### A look at the density and effective electron mass of crystals that contain germanium

Here are 8 crystals that contain germanium, each with its density and effective electron mass. None of these numbers is measured. They come from rev-vdW-DF2 calculations that I ran in VASP 6.6.1.

\begin{tabular}{lrr}
\hline
crystal & density (g/cm³) & electron mass (mₑ) \\
\hline
ZrGeCl6 (P-31m) & 2.768 & 2.36 \\
MnGeP2Se6 (C2) & 4.518 & 1.49 \\
CdGe2Cl6 (P-3m1) & 3.420 & 0.48 \\
MgGe2SnO4 (Cm) & 5.256 & 0.42 \\
In2Ge4O11 (P-1) & 4.222 & 0.31 \\
GeBi2Sb2S7 (P-3m1) & 5.462 & 0.23 \\
GeSnSeS (P2\_1/m) & 5.209 & 0.22 \\
Ge2Bi3SbTe8 (Pm) & 7.051 & 0.12 \\
\hline
\end{tabular}

The effective electron mass and the density largely move against each other: the larger the one, the lower the other, as a rule. The rule does not hold for MnGeP2Se6 compared with CdGe2Cl6. Its effective electron mass is larger (1.49 mₑ versus 0.48 mₑ), but its density is higher (4.518 g/cm³ versus 3.420 g/cm³). If I sort the table by effective electron mass, ZrGeCl6 comes out on top at 2.36 mₑ and Ge2Bi3SbTe8 at the bottom at 0.12 mₑ.